UPET calculations with PET-OMat-S gave the Debye temperature and elastic constant C44 of the 9 crystals of space group I-4m2 that contain tin tabulated below. Some of these crystals exist only on paper, and calculations of this kind do not show whether all of them can be made.

| crystal | elastic Debye temperature (K) | C44 (GPa) |
|---|---|---|
| CaCoNiSn2 | 144.60 | 3 |
| Ge5Sn2Pb3 | 194.01 | 29 |
| Ge2SnPb2C | 202.06 | 33 |
| Ge4Sn | 282.74 | 43 |
| Si2Ge3Sn | 335.02 | 48 |
| Hf2SiSnO8 | 297.49 | 53 |
| Si4Ge5Sn | 371.53 | 54 |
| Si4Ge2SnC3 | 514.01 | 97 |
| Si6SnC7 | 932.95 | 193 |

The Debye temperature ranges from 144.60 K for CaCoNiSn2 to 932.95 K for Si6SnC7. A higher Debye temperature tends to go with a higher elastic constant C44. Against this, Si2Ge3Sn has a higher Debye temperature than Hf2SiSnO8 (335.02 K against 297.49 K) but a lower elastic constant C44 (48 GPa against 53 GPa). Mean Debye temperature: 490.20 K for the 5 crystals that contain silicon, 205.85 K for the rest.